This data set contains 12 crystals of space group Pm-3m. For each, SevenNet 0.13.0 with SevenNet-0 provides the calculated volume per atom and elastic constant C12.

| crystal | volume per atom (Å³) | C12 (GPa) |
|---|---|---|
| Ca3GeS | 29.2 | 22.39 |
| Ca4Te3Se | 31.4 | 23.20 |
| Ba3SiO | 32.6 | 28.63 |
| Gd3ZnC | 24.0 | 37.82 |
| Mg3ZnSe4 | 20.7 | 49.20 |
| Pd3PtSi8 | 16.5 | 102.02 |
| PdCu3N | 11.7 | 108.04 |
| Cr3GaN | 11.2 | 150.55 |
| TiGa3N4 | 9.8 | 154.06 |
| Fe3PdN | 11.5 | 167.31 |
| HfTa3C4 | 11.5 | 169.01 |
| CoNi3Pt8 | 15.9 | 183.82 |

The data show a tendency for the volume per atom to fall as the elastic constant C12 rises, so crystals with a higher elastic constant C12 mostly show a smaller volume per atom. Compare CoNi3Pt8 with Cr3GaN: CoNi3Pt8 has a higher elastic constant C12 (183.82 GPa against 150.55 GPa), and still its volume per atom is larger (15.9 Å³ against 11.2 Å³). The elastic constant C12 of Ba3SiO (28.63 GPa) is higher than that of Ca3GeS (22.39 GPa), and still the volume per atom of Ba3SiO, 32.6 Å³, is larger than the 29.2 Å³ of Ca3GeS. This pair also runs against the tendency.